Band gaps calculated for crystals that contain hafnium

GPAW 26.7.0 calculations at the HSE06@PBE level were carried out for 17 crystals that contain hafnium, and the resulting band gaps are tabulated below. Prior to these calculations, all structures were relaxed using PBE+D3(BJ). Unlike the other values, the mean atomic mass follows from the chemical formula.

```
crystal	structure	band gap (eV)	mean atomic mass (u)
HfSnCl8	P2	3.73	58.1
HfSnO4	P-3m1	3.66	60.2
ZrHfSnS6	P3m1	1.74	64.5
HfSn2S6	R-3	1.43	67.6
ZrHfBr3Cl5	P1	4.57	68.7
ZrHf2S6	P-31m	1.71	71.2
ZrHfSeS3	Cm	1.45	74.1
HfS2	Pa-3	1.41	80.9
ZrHfSe3S	Pm	1.04	89.8
Hf3Se2S4	P3m1	1.31	91.3
ZrHf2Te2S4	C2/m	0.83	92.4
ZrHfSnSe6	P3m1	0.96	95.8
HfSnSe4	P-3m1	0.97	102.2
Hf2Se3S	Cm	1.14	104.3
ZrHf3Se8	P-3m1	0.92	104.9
Hf3Se5S	Cm	1.15	106.9
HfPtSe4	C2/m	0.67	114.9
```

Where the mean atomic mass is higher, the band gap is, as a rule, smaller. An exception is formed by Hf3Se5S and ZrHf2Te2S4: the mean atomic mass of Hf3Se5S (106.9 u) is higher than that of ZrHf2Te2S4 (92.4 u), yet its band gap (1.15 eV) is larger than that of ZrHf2Te2S4 (0.83 eV). A mean band gap of 1.07 eV is found for the 9 crystals that contain selenium, compared with 2.39 eV for the remainder. The band gap ranges from 0.67 eV for HfPtSe4 to 4.57 eV for ZrHfBr3Cl5.